For 13 crystals of space group I4/mmm that contain tungsten, the volume per atom and density were calculated with PBE using VASP, and the results are given below.

```
crystal  volume per atom (Å³)  density (g/cm³)
Tb4WO                   32.36              7.1
Ca3W                    28.02              4.5
Cd3W                    19.63             11.0
SrW3                    19.13             13.9
Mg2W                    18.56              6.9
CdW2                    17.84             14.9
Ta4W                    17.76             17.0
Ti4W                    16.89              7.4
NbW2                    16.71             15.3
W3Mo                    16.42             16.4
W3Se                    16.28             16.1
RuW3                    15.77             17.2
W2BiN4                  11.81             12.7
```

The density ranges from 4.5 g/cm³ for Ca3W to 17.2 g/cm³ for RuW3. For most crystals in the table, a higher density is accompanied by a smaller volume per atom. Against this tendency, the volume per atom of Ta4W (17.76 Å³) is larger than that of W2BiN4 (11.81 Å³), even though the density of Ta4W (17.0 g/cm³) is higher than that of W2BiN4 (12.7 g/cm³). The higher density of Ta4W compared with W2BiN4 is explained by its mean atomic mass, 181.53 u against 90.38 u, which outweighs its larger volume per atom.